**Mean nearest-neighbour distance and formation energy across crystals of space group Immm**

The values in this table are mean nearest-neighbour distance and formation energy for 14 crystals of space group Immm, calculated in UPET at the PET-OMAD-S level. The mean atomic mass column comes from the chemical formula alone, not from the calculations.

```json
[
  {"crystal": "Al2Ga", "mean atomic mass (u)": 41.2, "mean nearest-neighbour distance (Å)": 2.84, "formation energy (eV/atom)": 0.0190},
  {"crystal": "Sc2GaN3", "mean atomic mass (u)": 33.6, "mean nearest-neighbour distance (Å)": 2.16, "formation energy (eV/atom)": -1.4109},
  {"crystal": "Ba2Hf2SiCl5", "mean atomic mass (u)": 83.7, "mean nearest-neighbour distance (Å)": 2.69, "formation energy (eV/atom)": -1.5950},
  {"crystal": "LuAl6Cu6", "mean atomic mass (u)": 55.2, "mean nearest-neighbour distance (Å)": 2.56, "formation energy (eV/atom)": -0.3371},
  {"crystal": "Ca3Zn4As4", "mean atomic mass (u)": 61.9, "mean nearest-neighbour distance (Å)": 2.65, "formation energy (eV/atom)": -0.6233},
  {"crystal": "InCd3", "mean atomic mass (u)": 113.0, "mean nearest-neighbour distance (Å)": 2.94, "formation energy (eV/atom)": 0.0311},
  {"crystal": "Nb5C2N3", "mean atomic mass (u)": 53.1, "mean nearest-neighbour distance (Å)": 2.18, "formation energy (eV/atom)": -0.9870},
  {"crystal": "NbAl2C3", "mean atomic mass (u)": 30.5, "mean nearest-neighbour distance (Å)": 2.15, "formation energy (eV/atom)": 0.1197},
  {"crystal": "HfTi2N3", "mean atomic mass (u)": 52.7, "mean nearest-neighbour distance (Å)": 2.12, "formation energy (eV/atom)": -1.9356},
  {"crystal": "ZrHf4N5", "mean atomic mass (u)": 87.5, "mean nearest-neighbour distance (Å)": 2.24, "formation energy (eV/atom)": -1.9471},
  {"crystal": "NbMo3SiC3", "mean atomic mass (u)": 55.6, "mean nearest-neighbour distance (Å)": 2.17, "formation energy (eV/atom)": 0.2333},
  {"crystal": "Ta6NbC7", "mean atomic mass (u)": 90.2, "mean nearest-neighbour distance (Å)": 2.21, "formation energy (eV/atom)": -0.6809},
  {"crystal": "BiSbSe3", "mean atomic mass (u)": 113.5, "mean nearest-neighbour distance (Å)": 2.87, "formation energy (eV/atom)": -0.1326},
  {"crystal": "Sr2Hf2SiCl5", "mean atomic mass (u)": 73.8, "mean nearest-neighbour distance (Å)": 2.66, "formation energy (eV/atom)": -1.6049}
]
```

For these crystals, knowing the mean nearest-neighbour distance does not help much in guessing the formation energy. Averaged over the 4 entries that contain hafnium, the formation energy is -1.7707 eV/atom, compared with -0.3769 eV/atom for the remaining ones. At the top end of the formation energy column sits NbMo3SiC3 with 0.2333 eV/atom. At the bottom end sits ZrHf4N5 with -1.9471 eV/atom. Compare Nb5C2N3 with NbMo3SiC3: the mean nearest-neighbour distance is 2.18 Å versus 2.17 Å, nearly equal, but the formation energy is -0.9870 eV/atom versus 0.2333 eV/atom.